# Computed band gap, effective electron mass and effective hole mass for crystals that contain oxygen

Here are the calculated band gap, effective electron mass and effective hole mass of 11 crystals that contain oxygen. Method: r2SCAN+rVV10, run in VASP. Before the calculations, the structures were relaxed with r2SCAN+D3(BJ). The column with mean atomic mass needs no calculation. The formula fixes it.

```json
[
  {"crystal": "MgSn5O6 (P4mm)", "band gap (eV)": 0.53, "electron mass (mₑ)": 0.4, "mean atomic mass (u)": 59.49, "hole mass (mₑ)": 1.2},
  {"crystal": "CdSnO2 (P4mm)", "band gap (eV)": 0.59, "electron mass (mₑ)": 0.3, "mean atomic mass (u)": 65.78, "hole mass (mₑ)": 0.7},
  {"crystal": "ZnCdSn2O4 (Imm2)", "band gap (eV)": 0.96, "electron mass (mₑ)": 2.7, "mean atomic mass (u)": 59.90, "hole mass (mₑ)": 0.6},
  {"crystal": "HgO (P3_221)", "band gap (eV)": 1.39, "electron mass (mₑ)": 2.3, "mean atomic mass (u)": 108.29, "hole mass (mₑ)": 1.6},
  {"crystal": "SnO (Pmn2_1)", "band gap (eV)": 1.64, "electron mass (mₑ)": 0.3, "mean atomic mass (u)": 67.35, "hole mass (mₑ)": 0.7},
  {"crystal": "MgSnO2 (P4mm)", "band gap (eV)": 1.75, "electron mass (mₑ)": 0.5, "mean atomic mass (u)": 43.75, "hole mass (mₑ)": 1.6},
  {"crystal": "Hg2SO4 (P2/c)", "band gap (eV)": 2.29, "electron mass (mₑ)": 0.4, "mean atomic mass (u)": 71.03, "hole mass (mₑ)": 0.5},
  {"crystal": "Al2Ge4O11 (P-1)", "band gap (eV)": 2.94, "electron mass (mₑ)": 0.4, "mean atomic mass (u)": 30.62, "hole mass (mₑ)": 3.2},
  {"crystal": "Ge3Sb2O9 (P6_3/m)", "band gap (eV)": 3.53, "electron mass (mₑ)": 1.1, "mean atomic mass (u)": 43.24, "hole mass (mₑ)": 1.5},
  {"crystal": "Si3GeO8 (I-42m)", "band gap (eV)": 4.53, "electron mass (mₑ)": 0.5, "mean atomic mass (u)": 23.74, "hole mass (mₑ)": 2.5},
  {"crystal": "MgO (rock salt)", "band gap (eV)": 5.84, "electron mass (mₑ)": 0.4, "mean atomic mass (u)": 20.15, "hole mass (mₑ)": 0.9}
]
```

In most cases, the crystal with the larger band gap has the lower mean atomic mass. Compare Hg2SO4 and MgSn5O6. Hg2SO4 has a larger band gap (2.29 eV, against 0.53 eV for MgSn5O6), but a higher mean atomic mass (71.03 u, against 59.49 u). A further case is HgO against CdSnO2. With 1.39 eV, HgO's band gap is larger than the 0.59 eV of CdSnO2. Even so, HgO's mean atomic mass of 108.29 u is higher than the 65.78 u of CdSnO2. For the 5 crystals that contain tin, the band gap averages 1.09 eV. The remaining crystals average 3.42 eV. Of all crystals here, MgO has the largest band gap (5.84 eV) and MgSn5O6 the smallest band gap (0.53 eV).